## Outward shift of the neighbours, maximum gap near the Fermi level and maximum shift of a host atom for a set of selenium vacancies

For 13 selenium vacancies, the table gives the outward shift of the neighbours, maximum gap near the Fermi level and maximum shift of a host atom as calculated with PBE+D3(BJ). The calculations were run in VASP 6.6.1.

```
crystal       crystal structure                                                                                 defect  mean outward shift of neighbours (Å)  max. gap near the Fermi level (eV)  max. shift of a host atom (Å)
BiSbSe2                    P3m1                                             Se vacancy (site 4 of 6), cell of 35 atoms                                -0.222                                 0.2                           0.22
ScSb3Te2Se4                 R3m                                   Se vacancy (next to 3 Sb and 3 Sc), cell of 29 atoms                                 0.002                                 0.3                           0.33
WSeS                      P-6m2                                             Se vacancy (site 2 of 2), cell of 35 atoms                                -0.080                                 0.3                           0.09
Bi2Sb2Te3Se3                 Pm                                   Se vacancy (next to 2 Bi and 4 Sb), cell of 29 atoms                                -0.092                                 0.4                           0.49
AlSbSe3                    P3m1                                            Se vacancy (next to 3 Sb), cell of 34 atoms                                -0.164                                 0.4                           0.19
WMo3Se4S4                  P3m1                                             Se vacancy (site 1 of 4), cell of 35 atoms                                -0.032                                 0.4                           0.03
HfSe2                 CdI2 type                 Se vacancy, −1.5% biaxial strain in the (0001) plane, cell of 26 atoms                                 0.281                                 0.5                           0.28
ZrSe2                 CdI2 type                                                           Se vacancy, cell of 26 atoms                                 0.306                                 0.5                           0.31
Sb2Se3                     Pnma                                             Se vacancy (1-fold site), cell of 39 atoms                                -0.352                                 0.6                           0.36
W2Se3S                   Pmn2_1                                             Se vacancy (site 3 of 3), cell of 23 atoms                                -0.080                                 0.6                           0.13
WSe2                   P6_3/mmc                 Se vacancy, −4.5% biaxial strain in the (0001) plane, cell of 23 atoms                                -0.070                                 0.6                           0.09
GaInSe2                     R3m  Se vacancy (next to 3 In), −1.6% biaxial strain in the (0001) plane, cell of 27 atoms                                -0.316                                 0.9                           0.37
HfSeS                      P3m1                                                           Se vacancy, cell of 26 atoms                                 0.296                                 0.9                           0.30
```

The Se vacancy in ZrSe2 has the largest outward shift of the neighbours in the table, 0.306 Å, and the Se vacancy in Sb2Se3 the smallest, -0.352 Å. In this table, the outward shift of the neighbours and the maximum shift of a host atom are not related in any clear way. If you separate the 5 crystals that contain antimony from the others, the mean outward shift of the neighbours comes to -0.166 Å for them and 0.038 Å for the rest.